### Calculated density and formation energy of crystals of 5 elements

For 9 crystals of 5 elements I ran SevenNet-l3i5+D3(BJ) calculations in SevenNet. The table shows the resulting density and formation energy.

\begin{tabular}{lrrr}
\hline
crystal & structure & density (g/cm³) & formation energy (eV/atom) \\
\hline
BaTiSnPbO6 & P4\_2/mmc & 7.55 & -2.333 \\
BaSr4Ta2Nb2O15 & P3m1 & 6.40 & -3.016 \\
RbK2Ta3B2O12 & Amm2 & 5.70 & -2.680 \\
BaSrZrTiO6 & F-43m & 5.62 & -3.250 \\
Al2GaIn3Se4S2 & Cm & 4.52 & -0.584 \\
Mg3ZnSi2Ge2O12 & P1 & 4.13 & -2.389 \\
Mg4Ti2SiGeO12 & R3 & 4.10 & -2.739 \\
Cs2NaLaBr4Cl2 & I4/mmm & 3.72 & -2.162 \\
KSrCO3F & P-6m2 & 3.00 & -2.512 \\
\hline
\end{tabular}

For these entries the density and the formation energy look unrelated, at least without a clear trend one way or the other. I get the highest density for BaTiSnPbO6, 7.55 g/cm³, and the lowest density for KSrCO3F, 3.00 g/cm³.